# Table of degree of spin polarisation near the Fermi level, maximum atomic spin moment and density of states near the Fermi level for crystals of four elements

The values in this table are calculated degree of spin polarisation near the Fermi level, maximum atomic spin moment and density of states near the Fermi level for 9 crystals of four elements, obtained with optB88-vdW as implemented in VASP. All calculations use crystal structures relaxed previously with r2SCAN. Mean atomic masses come from the formulas, not from the calculations. Calculations of this kind do not show whether all of these crystals can be made. Some exist only on paper.

```
crystal,degree of spin polarisation (%),max. spin moment of an atom (μB),DOS within 0.2 eV of the Fermi level (states/eV per atom),mean atomic mass (u)
SrMnAgAs2 (I-4m2),72.25,3.71,0.27,80.05
SrMnAuAs2 (I-4m2),65.19,3.71,0.26,97.87
SrMnNiAs2 (I-4m2),56.08,3.04,0.57,70.22
TaRuPb2O6 (P4/mmm),51.58,0.75,0.29,79.24
ScRuBi2O6 (P4/mmm),35.99,0.90,0.37,66.00
SrMnCuAs2 (I-4m2),28.10,3.46,0.38,71.19
HfNb2CrC4 (R3m),15.50,1.98,0.40,58.04
HfRuPb2O6 (P4/mmm),11.14,0.97,0.40,79.00
Mn2GaAgTe4 (I-42m),4.50,4.21,0.14,99.73
```

Within this table, the density of states near the Fermi level does not follow the degree of spin polarisation near the Fermi level in any clear way.